## Results for lattice parameter a and elastic constant C11 of crystals with the bcc structure

The lattice parameter a and elastic constant C11 of 6 crystals with the bcc structure were calculated with MS2 by means of VASP. The values are reported in the table below.

| crystal | a (Å) | C11 (GPa) |
|---|---|---|
| V | 2.9733 | 296.9 |
| Nb | 3.3054 | 252.8 |
| Au | 3.2373 | 169.7 |
| W | 3.1573 | 555.2 |
| Mo | 3.1467 | 497.1 |
| Na | 4.2498 | 6.8 |

In general, a larger lattice parameter a is accompanied by a lower elastic constant C11, although the relation is not strict. An exception is provided by W and V. The lattice parameter a is larger for W, at 3.1573 Å compared with 2.9733 Å, yet the elastic constant C11 of W is higher, at 555.2 GPa compared with 296.9 GPa. The values of the lattice parameter a extend from 2.9733 Å, obtained for V, up to 4.2498 Å, obtained for Na.